Table of band gap, electron affinity and ionisation energy for films with (100) faces

Below are 10 films with (100) faces with their band gap, electron affinity and ionisation energy. All values were calculated with r2SCAN using the unnamed code. The geometries come from a prior relaxation with PBEsol.

```
crystal	crystal structure	film	band gap (eV)	electron affinity (eV)	ionisation energy (eV)
HfTiO4(100)	C2/m	6.0 Å	4.2	3.859	8.04
HfSiO4(100)	Pmn2_1	6.0 Å	4.6	2.865	7.45
Sr2ZrHfO6(100)	I4/m	8.6 Å	4.2	1.908	6.11
Y2O3(100)	C2/m	11.3 Å	4.1	1.301	5.36
RuWO4(100)	P-42_1m	4.8 Å	0.4	4.855	5.24
In2CuAgS4(100)	I-4	14.0 Å	1.1	4.130	5.24
Bi2SeO2(100)	I4/mmm	3.9 Å	1.9	3.268	5.13
AlIn2SbP2(100)	Imm2	10.5 Å	0.9	4.185	5.13
TiWO4(100)	Imm2	4.0 Å	0.7	3.898	4.63
PaSb2(100)	–	9 Å, Sb at the surface	0.2	4.250	4.43
```

Of all entries, RuWO4(100) has the largest electron affinity, at 4.855 eV, and Y2O3(100) the smallest, at 1.301 eV. On the whole, as band gap rises, electron affinity falls, with some departures. HfSiO4(100) and Y2O3(100) do not fit. The band gap is larger for HfSiO4(100) (4.6 eV against 4.1 eV), while the electron affinity of HfSiO4(100) is larger (2.865 eV against 1.301 eV).